**Crystals that contain caesium: volume per atom, density and band gap**

This page collects calculated volume per atom, density and band gap for 7 crystals that contain caesium. The calculations were carried out in VASP at the r2SCAN level.

| crystal | structure | volume per atom (Å³) | density (g/cm³) | band gap (eV) |
|---|---|---|---|---|
| CsRbBr2O6 | R3m | 19.064 | 4.1 | 4.397 |
| Cs3PdF5 | P4/mbm | 22.870 | 4.8 | 2.707 |
| CsCuBr3 | C222_1 | 31.383 | 4.6 | 0.339 |
| CsNa2CuS2 | P4mm | 28.486 | 3.0 | 0.843 |
| CsClO3 | Pnma | 21.901 | 3.3 | 6.153 |
| CsRbH2 | P4/mmm | 30.086 | 3.0 | 2.494 |
| CsZn4As3 | P4/mmm | 23.264 | 5.5 | 0.199 |

For CsCuBr3, a volume per atom of 31.383 Å³ is calculated, which is the largest in the table. The smallest volume per atom is that of CsRbBr2O6, 19.064 Å³. A tendency can be seen for the band gap to be smaller in crystals whose volume per atom is larger. CsRbH2 and CsZn4As3 go against this. Although the volume per atom of CsRbH2 (30.086 Å³) is larger than that of CsZn4As3 (23.264 Å³), a larger band gap is obtained for CsRbH2: 2.494 eV against 0.199 eV. For Cs3PdF5 and CsZn4As3, almost equal values of volume per atom are found, 22.870 Å³ and 23.264 Å³, while the band gap differs clearly: 2.707 eV against 0.199 eV.